All values below come from PET-OMat-S calculations in UPET and give the shear modulus, mean nearest-neighbour distance, formation energy and bulk modulus of 11 crystals that contain hafnium.

| crystal | structure | shear modulus (GPa) | mean nearest-neighbour distance (Å) | formation energy (eV/atom) | bulk modulus (GPa) |
|---|---|---|---|---|---|
| Sc2HfN3 | P-3m1 | 162 | 2.2421 | -1.98 | 214.6 |
| Zr2HfTi5N4 | Amm2 | 103 | 2.1295 | -1.31 | 185.4 |
| ZrHf3N2 | Amm2 | 97 | 2.2420 | -1.30 | 183.4 |
| Hf2Nb2N3 | R3m | 96 | 2.2289 | -1.10 | 222.2 |
| HfPtSi | half-Heusler | 74 | 2.6381 | -1.02 | 177.7 |
| HfWN2 | Imm2 | 169 | 2.2171 | -0.86 | 301.0 |
| HfTaNbC3 | P-3m1 | 179 | 2.2555 | -0.75 | 274.9 |
| HfCoNiSi2 | F222 | 78 | 2.3675 | -0.74 | 178.5 |
| ZrHf2Al3Ni3 | Amm2 | 60 | 2.5649 | -0.65 | 136.1 |
| HfPdSi2 | Pmc2_1 | 40 | 2.5278 | -0.48 | 127.2 |
| Ba2Mg3Hf2Co2 | P2/m | 20 | 2.8226 | 0.14 | 39.9 |

Across the table, formation energies and mean nearest-neighbour distances mostly rise together. Compare HfWN2 with Sc2HfN3: the formation energy of HfWN2 is higher at -0.86 eV/atom (against -1.98 eV/atom), but its mean nearest-neighbour distance of 2.2171 Å is smaller than the 2.2421 Å of Sc2HfN3. The formation energy is highest for Ba2Mg3Hf2Co2, at 0.14 eV/atom, and lowest for Sc2HfN3, at -1.98 eV/atom.